## Calculated bulk modulus, elastic constant C11 and elastic constant C44 of crystals that contain boron

For 6 crystals that contain boron, the table gives the bulk modulus, elastic constant C11 and elastic constant C44 as calculated with PBE+D4. The calculations were run in CP2K.

\begin{tabular}{lrrr}
\hline
crystal & bulk modulus (GPa) & C11 (GPa) & C44 (GPa) \\
\hline
Al3BN4 (P-43m) & 223.8 & 349 & 208.78 \\
BP (wurtzite) & 170.1 & 426 & 140.31 \\
GaBP2 (R3m) & 108.3 & 211 & 78.04 \\
Al3BAs4 (P-43m) & 81.4 & 130 & 63.79 \\
InBPN (P3m1) & 131.8 & 245 & 47.73 \\
AlBBiAs (P3m1) & 72.1 & 147 & 34.57 \\
\hline
\end{tabular}

Across most of the table, the crystals with a higher elastic constant C11 are also the ones with a higher bulk modulus. One exception is BP compared with Al3BN4: its elastic constant C11 is higher, 426 GPa against 349 GPa, but its bulk modulus of 170.1 GPa is lower than the 223.8 GPa of Al3BN4. Of the crystals in the table, BP has the highest elastic constant C11, at 426 GPa, and Al3BAs4 has the lowest, at 130 GPa.